The following table holds results for 14 crystals of two elements, namely their Young's modulus, density and mean nearest-neighbour distance. These were computed with PET-OMAD-S in UPET 0.3.1.

```
crystal	structure	Young's modulus (GPa)	density (g/cm³)	mean nearest-neighbour distance (Å)
GeC3	P-4m2	520.9	5.3	1.7170
Si3C5	P-43m	519.1	3.3	1.7326
WO3	Cmcm	180.2	6.9	1.8167
Si7C	Pm	148.9	2.5	2.1317
CuIr	P-1	143.4	15.7	2.4249
TiAl	P-3m1	141.6	3.8	2.7861
Cu7Pd	Pmm2	140.9	9.7	2.5065
LiAu3	Cu3Au type	111.9	15.7	2.8152
Sc2Ir	I4/mcm	93.3	8.0	2.7507
Ge11Sn	P3m1	86.5	5.3	2.4767
SrCd	CsCl type	43.0	5.3	3.4353
YNb	WC type	38.3	6.7	3.1664
Li5Mg3	Cmmm	29.7	1.1	2.9331
CsI	CsCl type	19.9	4.7	3.8989
```

As a general tendency, the Young's modulus and the mean nearest-neighbour distance move in opposite directions: crystals whose Young's modulus is higher usually have a smaller mean nearest-neighbour distance. This does not hold for TiAl and Ge11Sn. Although TiAl has the higher Young's modulus of the two (141.6 GPa against 86.5 GPa), its mean nearest-neighbour distance is larger, at 2.7861 Å against 2.4767 Å. Of the crystals in the table, GeC3 has the highest Young's modulus, at 520.9 GPa, and CsI has the lowest, at 19.9 GPa. Taken together, the 3 crystals in the table that contain carbon have a mean Young's modulus of 396.3 GPa. For the other crystals, the mean is 93.5 GPa.